### Calculated volume per atom and density of crystals of space group R-3m that contain carbon

The table lists the volume per atom and density of 9 crystals of space group R-3m that contain carbon, calculated with PBE in the unnamed plane-wave code. The mean atomic mass column was determined from the composition alone and did not depend on the calculations.

<table>
<tr><th>crystal</th><th>mean atomic mass (u)</th><th>volume per atom (Å³)</th><th>density (g/cm³)</th></tr>
<tr><td>Hf5C3</td><td>116.1</td><td>17.57</td><td>11.0</td></tr>
<tr><td>HfMoC2</td><td>74.6</td><td>11.35</td><td>10.9</td></tr>
<tr><td>Zr3Ti2C5</td><td>42.9</td><td>11.92</td><td>6.0</td></tr>
<tr><td>BaBeC5</td><td>29.5</td><td>15.59</td><td>3.1</td></tr>
<tr><td>Be2Ga2C3</td><td>27.6</td><td>11.51</td><td>4.0</td></tr>
<tr><td>SiC3</td><td>16.0</td><td>11.42</td><td>2.3</td></tr>
<tr><td>B5C2</td><td>11.2</td><td>8.49</td><td>2.2</td></tr>
<tr><td>BeC2</td><td>11.0</td><td>6.40</td><td>2.9</td></tr>
<tr><td>H3C2</td><td>5.4</td><td>6.47</td><td>1.4</td></tr>
</table>

Crystals with a higher mean atomic mass generally had a larger volume per atom, although the trend was not strict. An exception was HfMoC2, whose mean atomic mass of 74.6 u exceeded the 29.5 u of BaBeC5, while its volume per atom of 11.35 Å³ was smaller than the 15.59 Å³ of BaBeC5.